Using VASP, we computed the mean nearest-neighbour distance, electron affinity and ionisation energy of 7 films that contain yttrium at the PBEsol level. The results are listed in the table.

```
crystal           crystal structure                     film  mean nearest-neighbour distance (Å)  electron affinity (eV)  ionisation energy (eV)
LaY2N3(001)                       –  15 Å, La at the surface                                 2.38                    1.96                    2.05
GdY2N3(11-20)                 P-3m1                    6.9 Å                                 2.22                    1.92                    2.60
YSc2InN4(010)                  C2/m                    8.2 Å                                 2.15                    2.86                    3.55
LaYO3(11-20)                  P-3m1                    5.7 Å                                 2.22                    1.45                    3.87
YSc2AlInN5(010)                Imm2                    9.2 Å                                 2.18                    3.04                    3.89
Y2Al3Ga5N10(110)                  –   10 Å, Y at the surface                                 2.04                    4.36                    4.71
YF3(10-10)                    P-3m1                   17.0 Å                                 2.22                    1.77                    8.97
```

The mean nearest-neighbour distance and the electron affinity are inversely correlated: where the mean nearest-neighbour distance is larger, the electron affinity is usually smaller. Comparing LaY2N3(001) and LaYO3(11-20) shows a deviation from this behaviour, since LaY2N3(001) combines a larger mean nearest-neighbour distance (2.38 Å against 2.22 Å) with an electron affinity that is larger (1.96 eV against 1.45 eV). The largest mean nearest-neighbour distance in the table belongs to LaY2N3(001) (2.38 Å) and the smallest mean nearest-neighbour distance to Y2Al3Ga5N10(110) (2.04 Å).